# Table of shear modulus and volume per atom for crystals of three elements

This table gives shear modulus and volume per atom for 9 crystals of three elements. The values are not measured. They were calculated with r2SCAN, using VASP.

| crystal | shear modulus (GPa) | volume per atom (Å³) |
|---|---|---|
| TlAgS2 (I-42d) | 13.1 | 25.7 |
| Mg3HgTe4 (P-43m) | 13.7 | 34.1 |
| Mg4TeS3 (Cm) | 18.3 | 25.0 |
| CdCN2 (R-3m) | 23.4 | 13.3 |
| SnPb3S4 (Cmmm) | 32.6 | 26.2 |
| Al2GaP3 (P3m1) | 53.9 | 20.4 |
| LuNiSb (half-Heusler) | 68.9 | 20.2 |
| Mg3CuO4 (Pm-3m) | 115.9 | 9.2 |
| Mg2SiO4 (spinel) | 131.7 | 9.3 |

The shear modulus is highest for Mg2SiO4, at 131.7 GPa, and lowest for TlAgS2, at 13.1 GPa. In general, the shear modulus is lower where the volume per atom is larger, although there are exceptions.

Compare SnPb3S4 and Mg4TeS3. SnPb3S4 has the larger volume per atom, 26.2 Å³ against 25.0 Å³. Its shear modulus, however, is higher: 32.6 GPa against 18.3 GPa. For the 3 crystals that contain sulfur, the mean shear modulus is 21.3 GPa, compared with 67.9 GPa for the others.